The table below lists elastic constant C13 and mean nearest-neighbour distance for 17 crystals that contain potassium, all calculated with PET-OMat-S in UPET.

| crystal | structure | C13 (GPa) | mean nearest-neighbour distance (Å) |
|---|---|---|---|
| KYCr2O6 | P4/mmm | 109 | 2.06 |
| K2OsMoO6 | P4/mmm | 75 | 2.12 |
| K2IrMoO6 | P4/mmm | 67 | 2.11 |
| KNiO2 | I-42d | 44 | 2.08 |
| KTaSO2 | P4mm | 36 | 2.21 |
| KYBr2Cl2 | R3m | 14 | 2.88 |
| KMg7 | P-6m2 | 14 | 3.26 |
| K4SeS | R-3m | 13 | 3.26 |
| K2InAuI6 | P4/mmm | 13 | 3.14 |
| KLiMnS2 | I-4m2 | 13 | 2.65 |
| K6ZnTe4 | P6_3mc | 11 | 3.18 |
| KSnAsCl2 | P-6m2 | 8 | 2.80 |
| K4CuAs2 | R-3m | 7 | 2.93 |
| KLi6Sc | R-3m | 7 | 3.00 |
| K4PbP2 | R-3m | 6 | 3.09 |
| KPb2Br5 | I4/mcm | 6 | 3.05 |
| K3Na3Bi2 | P-6m2 | 4 | 3.44 |

Of all entries, K3Na3Bi2 has the largest mean nearest-neighbour distance, at 3.44 Å, and KYCr2O6 the smallest, at 2.06 Å. The mean nearest-neighbour distance and the elastic constant C13 tend to move in opposite directions: where the mean nearest-neighbour distance is larger, the elastic constant C13 is mostly lower. The tendency does not hold for KMg7 and K4CuAs2. The mean nearest-neighbour distance is 3.26 Å for KMg7 and 2.93 Å for K4CuAs2, while the elastic constant C13 is 14 GPa and 7 GPa respectively, so the elastic constant C13 of KMg7 is higher. For KYCr2O6 the mean nearest-neighbour distance is 2.06 Å, for KNiO2 it is 2.08 Å, which is nearly the same. The elastic constant C13, however, is 109 GPa for KYCr2O6 and 44 GPa for KNiO2.